We calculated the minimum direct gap and maximum zone-centre phonon frequency without LO shift of 9 crystals of two elements using PBEsol+D4 as implemented in the unnamed code, and the results are collected in the following table.

```
crystal             minimum direct gap (eV)  max. phonon at Γ, no LO shift (cm⁻¹)
SrC2 (I4/mmm)                           2.2                                  1867
Na3As (P6_3/mmc)                        0.2                                   214
MgSe (NiAs type)                        2.5                                   376
MgSe (wurtzite)                         2.6                                   294
CaO (rock salt)                         3.9                                   280
MgSe (rock salt)                        2.6                                   201
AlAs (zinc blende)                      2.0                                   360
Na3Sb (P6_3/mmc)                        0.5                                   202
MgSe (zinc blende)                      2.6                                   277
```

The maximum zone-centre phonon frequency without LO shift is highest for SrC2 (1867 cm⁻¹) and lowest for MgSe (rock salt) (201 cm⁻¹). The minimum direct gap does not follow the maximum zone-centre phonon frequency without LO shift in any evident way across this set. With maximum zone-centre phonon frequencies without LO shift of 201 cm⁻¹ and 202 cm⁻¹, MgSe (rock salt) and Na3Sb are nearly alike in this respect, whereas their minimum direct gaps, 2.6 eV and 0.5 eV, are clearly not.